# Results for point defects in crystals that contain tellurium: defect formation energy, maximum shift of a host atom and outward shift of the neighbours

Each row of the table is one of 15 point defects in crystals that contain tellurium. The columns give the defect formation energy, maximum shift of a host atom and outward shift of the neighbours. All entries were obtained with SevenNet-l3i5 in SevenNet.

| crystal | crystal structure | defect | defect formation energy (eV) | max. shift of a host atom (Å) | mean outward shift of neighbours (Å) |
|---|---|---|---|---|---|
| NbWTe4 | – | Te vacancy (next to 1 Nb and 2 W), sheet, cell of 35 atoms | 1.848 | 0.68 | -0.4 |
| Zn2Cd2TeS3 | Pmm2 | Cd vacancy (next to 2 S and 2 Te), cell of 31 atoms | 1.588 | 0.51 | -0.3 |
| ZnCdTe2 | R3m | Zn vacancy, cell of 27 atoms | 1.404 | 0.21 | -0.1 |
| Ge2BiSb3Te8 | P1 | Te vacancy (site 1 of 8), cell of 27 atoms | 0.586 | 0.81 | -0.1 |
| Mo3Te2S4 | – | Mo vacancy (next to 3 S and 3 Te), sheet, cell of 26 atoms | 2.898 | 0.22 | -0.1 |
| LaMg2Te3F | P-6m2 | Mg vacancy, +1.6% biaxial strain in the (0001) plane, cell of 27 atoms | 2.160 | 0.17 | 0.0 |
| Zn4Te2SeS | Cm | Zn-on-S antisite, cell of 32 atoms | 2.792 | 0.27 | 0.0 |
| Sb4Te5Se | Cm | Te vacancy (site 5 of 5), cell of 29 atoms | 0.891 | 0.18 | 0.0 |
| GeTe | R3m | Te-on-Ge antisite, cell of 32 atoms | 0.392 | 0.12 | 0.1 |
| SnPb4TeSe4 | R3m | Pb vacancy (site 2 of 4), cell of 29 atoms | 1.070 | 0.13 | 0.1 |
| Sb2TeSe2 | – | Se vacancy, sheet, cell of 34 atoms | 0.658 | 0.22 | 0.1 |
| Mg4TeSeS2 | P3m1 | Te vacancy, cell of 31 atoms | 2.581 | 0.38 | 0.1 |
| Mg2Cd4TeS5 | P3m1 | Te vacancy, cell of 47 atoms | 2.315 | 0.41 | 0.2 |
| ScSbTe2Se | – | Te vacancy (next to 3 Sc), sheet, cell of 34 atoms | 1.075 | 0.38 | 0.4 |
| Sb2Te2S | – | Sb vacancy (3-fold site), sheet, cell of 34 atoms | 0.380 | 0.72 | 0.7 |

The outward shifts of the neighbours and the maximum shifts of a host atom of these crystals appear unrelated. The maximum shift of a host atom ranges from 0.12 Å for the Te-on-Ge antisite in GeTe to 0.81 Å for the Te vacancy in Ge2BiSb3Te8. Each defect is neutral. Its energy counts exchanged atoms against the pure elements.